This page lists the mean nearest-neighbour distance and product of resistivity and mean free path of 14 crystals that contain lutetium. I calculated all values with PBEsol in VASP 6.6.1.

```
crystal,structure,mean nearest-neighbour distance (Å),resistivity × mean free path (×10⁻¹⁶ Ω m²)
LuN2,fluorite,2.296,4.901
LuFe2Si2,I4/mmm,2.387,10.116
LuMg,CsCl type,3.186,10.142
LuZrN2,R-3m,2.295,10.989
LuHg,CsCl type,3.112,11.910
LuInCuAu,F-43m,2.880,12.906
LuInCu2,Heusler,2.795,13.163
LuH2,fluorite,2.149,13.737
LuBr2,fluorite,2.938,14.473
Lu2AlSi2,Immm,2.621,15.071
LuAu2B2C,I4/mmm,1.945,15.400
LuIr2Si2,I4/mmm,2.507,15.861
Lu3Sb2S,P-3m1,2.860,25.909
LuAuGe,P6_3mc,2.707,79.636
```

The largest product of resistivity and mean free path in the table belongs to LuAuGe (79.636 ×10⁻¹⁶ Ω m²), the smallest to LuN2 (4.901 ×10⁻¹⁶ Ω m²). In this set, product of resistivity and mean free path and mean nearest-neighbour distance do not seem to be related in any clear way. Mean product of resistivity and mean free path: 35.981 ×10⁻¹⁶ Ω m² for the 3 crystals that contain gold, 13.297 ×10⁻¹⁶ Ω m² for all others.